Calculations with PBE+D3(BJ) in VASP supply the defect formation energy, maximum shift of a host atom and outward shift of the neighbours of the 7 point defects in crystals that contain selenium gathered in the following table.

```
crystal,crystal structure,defect,defect formation energy (eV),max. shift of a host atom (Å),mean outward shift of neighbours (Å)
Hf3TeSe3S2,P3m1,"Te vacancy, cell of 35 atoms",3.0,0.058,-0.024
ZrHfSeS3,P3m1,"S vacancy (site 2 of 3), cell of 23 atoms",4.3,0.072,0.068
TaSe2,P6_3/mmc,"Ta vacancy (site 2 of 2), cell of 35 atoms",1.8,0.089,-0.049
PtSe2,CdI2 type,"Se-on-Pt antisite, −1.5% biaxial strain in the (0001) plane, cell of 27 atoms",2.1,0.120,0.118
GeSnSe4,P-3m1,"Se vacancy (next to 3 Ge), cell of 23 atoms",0.8,0.139,0.133
TaW2MoSe8,Pmm2,"Se-on-W antisite (site 1 of 2), cell of 24 atoms",3.6,0.151,0.119
WMoSe4,P-6m2,"Se-on-Mo antisite, cell of 24 atoms",5.1,0.164,0.095
```

No clear connection between the defect formation energy and the maximum shift of a host atom appears in these data. The defect formation energy ranges from 0.8 eV for the Se vacancy in GeSnSe4 to 5.1 eV for the Se-on-Mo antisite in WMoSe4.

The energies listed are for neutral defects, with atoms exchanged with the pure elements.